# Calculated electron affinity and band gap of films with (110) faces that contain oxygen

Table 1 gives calculated values of electron affinity and band gap for 7 films with (110) faces that contain oxygen. The calculations used PBE and were run in VASP. All calculations start from structures that had been relaxed with r2SCAN.

| crystal | crystal structure | film | electron affinity (eV) | band gap (eV) |
|---|---|---|---|---|
| Ba2CaMoO6(110) | Fm-3m | 11.8 Å | 2.821 | 2.1 |
| ZrSiO4(110) | I4_1/amd | 7.0 Å | 3.585 | 4.1 |
| K2O(110) | antifluorite | 11.2 Å | 1.429 | 1.1 |
| SiO2(110) | C222_1 | 13.0 Å | 4.512 | 1.8 |
| TiO2(110) | P4_2/mnm | 9.7 Å | 5.907 | 1.4 |
| SnPbO3(110) | Cmcm | 12.4 Å | 3.619 | 1.8 |
| GeO2(110) | rutile | 9.4 Å | 6.060 | 1.5 |

Across the table, the band gap is largest for ZrSiO4(110) and smallest for K2O(110). The two values are 4.1 eV and 1.1 eV. No systematic trend links the band gap to the electron affinity in this set.